### Maximum shift of a host atom, defect formation energy and outward shift of the neighbours of point defects in crystals that contain sulfur

Calculated with rVV10 in the unnamed plane-wave code: maximum shift of a host atom, defect formation energy and outward shift of the neighbours for 14 point defects in crystals that contain sulfur.

| crystal | crystal structure | defect | max. shift of a host atom (Å) | defect formation energy (eV) | mean outward shift of neighbours (Å) |
|---|---|---|---|---|---|
| Ge8Te3Se3S2 | Pm | Ge vacancy (site 5 of 8), cell of 31 atoms | 1.117 | 1.0 | 0.4 |
| Zr2Hf3Se7S3 | P3m1 | Se vacancy (site 2 of 7), cell of 44 atoms | 0.331 | 3.0 | 0.3 |
| TaS2 | R3m | S vacancy (site 1 of 4), cell of 23 atoms | 0.319 | 1.7 | 0.3 |
| WSnTeSeS2 | P3m1 | Te-on-Se antisite, cell of 24 atoms | 0.581 | 0.5 | 0.2 |
| CdPbSeS | R3m | Se-on-Pb antisite, cell of 28 atoms | 0.349 | 1.6 | 0.2 |
| Cu2SO4 | Fddd | S-on-Cu antisite, cell of 28 atoms | 1.036 | 1.0 | 0.1 |
| Hf2TeSeS2 | P3m1 | Se vacancy, cell of 23 atoms | 0.044 | 3.8 | 0.0 |
| Hf2SnSe3S3 | P3m1 | Se-on-S antisite (site 1 of 3), cell of 63 atoms | 0.036 | 0.6 | 0.0 |
| Ge4SnTe4S | Cm | Ge vacancy (site 3 of 4), cell of 29 atoms | 0.155 | 1.0 | 0.0 |
| Hf3TaSe6S2 | P2/m | Se-on-S antisite, cell of 36 atoms | 0.034 | 0.6 | 0.0 |
| W2Mo2Se3S5 | P3m1 | W vacancy (next to 6 S), cell of 35 atoms | 0.327 | 4.8 | 0.0 |
| ZrHf3S8 | C2/m | Zr-on-Hf antisite (site 1 of 2), cell of 24 atoms | 0.016 | 0.0 | 0.0 |
| Mn2Ga2S5 | P-3m1 | Ga vacancy, cell of 35 atoms | 0.252 | 1.4 | −0.1 |
| WTeS | P-6m2 | W-on-Te antisite (site 2 of 2), cell of 36 atoms | 0.164 | 3.5 | −0.2 |

Maximum shift of a host atom is largest for the Ge vacancy in Ge8Te3Se3S2 (1.117 Å) and smallest for the Zr-on-Hf antisite in ZrHf3S8 (0.016 Å). A larger maximum shift of a host atom generally goes with a larger outward shift of the neighbours here, though not in every case.

Compare the W-on-Te antisite in WTeS and the Zr-on-Hf antisite in ZrHf3S8. The W-on-Te antisite in WTeS has a larger maximum shift of a host atom (0.164 Å vs 0.016 Å), but its outward shift of the neighbours is smaller: −0.2 Å vs 0.0 Å. For the 5 crystals that contain hafnium, mean maximum shift of a host atom is 0.092 Å. For all others it is 0.478 Å. Maximum shift of a host atom is almost the same for the Se vacancy in Zr2Hf3Se7S3 and the W vacancy in W2Mo2Se3S5, 0.331 Å and 0.327 Å, while outward shift of the neighbours differs clearly: 0.3 Å against 0.0 Å. Neutral defects only. Energies assume exchange of atoms with the pure elements.